## Calculated minimum direct gap and electron affinity for a set of films with (110) faces

Below are PBE0@PBE values of minimum direct gap and electron affinity for 11 films with (110) faces, obtained with GPAW 26.7.0. All crystal structures had been relaxed with r2SCAN prior to these calculations.

| crystal | crystal structure | film | minimum direct gap (eV) | electron affinity (eV) |
|---|---|---|---|---|
| ZnF2(110) | rutile | 13.6 Å | 6.46 | 4.2 |
| HfSnS4(110) | Imma | 5.1 Å | 3.03 | 4.1 |
| SiO2(110) | I-42d | 7.1 Å | 6.42 | 3.4 |
| Cs2PtF6(110) | Fm-3m | 9.5 Å | 5.39 | 3.1 |
| Si3Sn(110) | C2/m | 11.6 Å, H-capped | 3.07 | 3.1 |
| ZrSiO4(110) | I4_1/amd | 4.7 Å | 6.67 | 2.7 |
| MgO(110) | rock salt | 6.0 Å | 4.37 | 2.1 |
| SiC(110) | zinc blende | 6.2 Å, H-capped | 4.10 | 2.0 |
| SrSe(110) | rock salt | 8.8 Å | 3.47 | 1.7 |
| SnC(110) | zinc blende | 3.6 Å, H-capped | 4.87 | 1.3 |
| KCl(110) | CsCl type | 10.6 Å | 6.25 | 0.7 |

The electron affinity is largest for ZnF2(110), at 4.2 eV, and smallest for KCl(110), at 0.7 eV. Here the electron affinity does not follow the minimum direct gap in any evident way.